The table below lists the effective hole mass and electronic permittivity of 10 crystals that contain nitrogen, calculated with PBE in the unnamed plane-wave code.

```
crystal            hole mass (mₑ)  electronic relative permittivity
AgNO3 (R-3c)                 2.37                             3.534
Si4GePbN8 (Pm)               1.56                             5.565
Y2AlGa2InN6 (P1)             1.54                             6.258
B3P2N (Cmc2_1)               0.56                             8.448
Y2Sc3GaN6 (C2/m)             0.42                            10.317
Y2Sc3InN6 (C2/m)             0.50                             9.767
YAl3Ga2N6 (P3m1)             0.86                             5.770
YAlGaN3 (Cc)                 1.28                             5.855
ScAlGa2N4 (P-42m)            1.68                             6.033
Hf3Ge3N8 (P-6)               1.35                             5.858
```

In most cases, a crystal with a larger effective hole mass has a lower electronic permittivity, though this should be read as a tendency rather than a strict rule. Looking closely, Y2AlGa2InN6 and YAl3Ga2N6 do not fit the pattern. The effective hole mass is 1.54 mₑ for Y2AlGa2InN6 and 0.86 mₑ for YAl3Ga2N6, while the electronic permittivity is 6.258 for Y2AlGa2InN6 and 5.770 for YAl3Ga2N6, so the electronic permittivity of Y2AlGa2InN6 is higher. If we separate out the 3 crystals that contain scandium, their mean electronic permittivity comes to 8.706, compared with 5.898 for the others. The electronic permittivity is highest for Y2Sc3GaN6, where it reaches 10.317, and lowest for AgNO3, where it comes to 3.534. These calculations do not show whether each crystal here can be made, and a few of them exist only on paper.